For 8 films that contain vanadium, the mean nearest-neighbour distance and surface energy were calculated with PET-OMat-S, using UPET, and the results are collected in the following table.

| crystal | crystal structure | film | mean nearest-neighbour distance (Å) | surface energy (J/m²) |
|---|---|---|---|---|
| VO2(100) | P4_2/mnm | 9.2 Å | 1.8701 | 1.03 |
| VInC2(10-10) | P6_3mc | 11.8 Å | 1.9521 | 1.39 |
| VAlC2(10-10) | P6_3mc | 5.7 Å | 1.9632 | 1.55 |
| TiVSi2(100) | Immm | 3.4 Å | 2.5119 | 1.77 |
| ZrHfVN3(11-20) | P3m1 | 4.7 Å | 2.0504 | 2.34 |
| V8Au(101) | I4/mmm | 8.7 Å | 2.4688 | 2.43 |
| TaVP2(100) | Imm2 | 4.9 Å | 2.3941 | 2.53 |
| TiV3Al2C2(11-20) | P3m1 | 7.3 Å | 2.1582 | 2.67 |

Within this set, the largest mean nearest-neighbour distance belongs to TiVSi2(100) (2.5119 Å), while the smallest mean nearest-neighbour distance is found for VO2(100) (1.8701 Å). Crystals with a larger mean nearest-neighbour distance tend, on the whole, to have a higher surface energy as well. TiVSi2(100) departs from this tendency. Its mean nearest-neighbour distance is larger than that of TiV3Al2C2(11-20) (2.5119 Å against 2.1582 Å), yet its surface energy is lower (1.77 J/m² against 2.67 J/m²).